A survey of crystals of space group P31m: computed Debye temperature and Grüneisen parameter

The following table reports calculated values of the Debye temperature and Grüneisen parameter for 6 crystals of space group P31m, obtained at the PET-OMAD-S level in UPET.

```
crystal	elastic Debye temperature (K)	Grüneisen parameter at 300 K
Al6PN5	794.9	0.87
Al5BN6	992.8	0.81
AlB5N6	1535.1	0.79
Al6AsN5	723.7	0.78
Al6As5N	403.7	0.63
Al6P5N	521.0	0.55
```

The Debye temperature spans the range from 403.7 K for Al6As5N to 1535.1 K for AlB5N6. Taken together, the entries show the Grüneisen parameter growing with the Debye temperature in most cases, so that a higher Debye temperature mostly goes with a larger Grüneisen parameter. One pair that goes against it is AlB5N6 and Al6PN5. Although AlB5N6 has the higher Debye temperature, 1535.1 K compared with 794.9 K, its Grüneisen parameter of 0.79 is smaller than the 0.87 of Al6PN5.